Values of formation energy, band gap and mean nearest-neighbour distance are given for 8 crystals that contain yttrium. All were obtained from PBE calculations performed with Quantum ESPRESSO 7.5. Compared with measurement, the band gaps from PBE are typically too small.

| crystal | structure | formation energy (eV/atom) | band gap (eV) | mean nearest-neighbour distance (Å) |
|---|---|---|---|---|
| YAlO3 | R-3c | -3.275 | 5.1 | 1.98 |
| LaYZr2O7 | Imma | -3.492 | 3.4 | 2.15 |
| LaY3Al4O12 | Im-3m | -3.190 | 3.0 | 2.02 |
| Na2YAuCl6 | Fm-3m | -1.491 | 1.9 | 2.86 |
| Y3In2N5 | Immm | -0.921 | 1.5 | 2.38 |
| YTe | WC type | -1.307 | 0.0 | 3.12 |
| YOs2ReSi2 | Cmmm | -0.376 | 0.0 | 2.57 |
| YRe2GeC | Cmcm | -0.297 | 0.0 | 2.22 |

A larger band gap tends to accompany a lower formation energy, though not in every case. Although YAlO3 has a larger band gap than LaYZr2O7 (5.1 eV and 3.4 eV), its formation energy of -3.275 eV/atom is higher than the -3.492 eV/atom of LaYZr2O7.